**Crystals that contain magnesium: calculated effective hole mass, mean nearest-neighbour distance and minimum direct gap**

This table collects calculated effective hole mass, mean nearest-neighbour distance and minimum direct gap for 17 crystals that contain magnesium, obtained with WC in GPAW. Unlike the other columns, the mean atomic mass comes directly from the formula, not from the calculations.

```
crystal        structure  hole mass (mₑ)  mean nearest-neighbour distance (Å)  mean atomic mass (u)  minimum direct gap (eV)
Mg4PCl5            P-62m             3.1                                2.494                    31                    2.774
MgCl2             rutile             1.5                                2.481                    32                    4.574
Mg4PI5             P-62m             0.9                                2.673                    76                    1.466
Mg3AsP              Pmm2             0.6                                2.608                    36                    1.181
Ca2MgS3            P-3m1             0.5                                2.723                    33                    3.232
MgZnCdS3            P3m1             0.5                                2.393                    50                    1.603
MgPbTeSe            P3m1             0.4                                2.762                   110                    1.342
MgCd2S3             P3m1             0.4                                2.483                    58                    1.465
Mg2C        antifluorite             0.3                                2.350                    20                    1.475
BaMg2P2            P-3m1             0.3                                2.750                    50                    1.675
Mg3P2              P-3m1             0.3                                2.580                    27                    1.762
MgZnCdSe3           P3m1             0.3                                2.513                    73                    0.949
MgCd2Se3            P3m1             0.2                                2.602                    81                    0.920
Mg2HgTe2Se         I-4m2             0.2                                2.697                    97                    0.783
MgZnCdTe3           P3m1             0.2                                2.705                    97                    0.952
MgCd2Te3            P3m1             0.2                                2.795                   105                    1.040
MgHgTeSe            P3m1             0.1                                2.677                   108                    0.328
```

The largest minimum direct gap in the table belongs to MgCl2 (4.574 eV), the smallest to MgHgTeSe (0.328 eV). Crystals with a larger minimum direct gap mostly have a lower mean atomic mass, though not without exception. MgPbTeSe has a larger minimum direct gap than MgCd2Se3 (1.342 eV against 0.920 eV), yet its mean atomic mass is higher: 110 u against 81 u. With 1.466 eV and 1.475 eV, the minimum direct gap of Mg4PI5 and Mg2C is almost equal. Their mean atomic mass differs clearly, 76 u for Mg4PI5 and 20 u for Mg2C.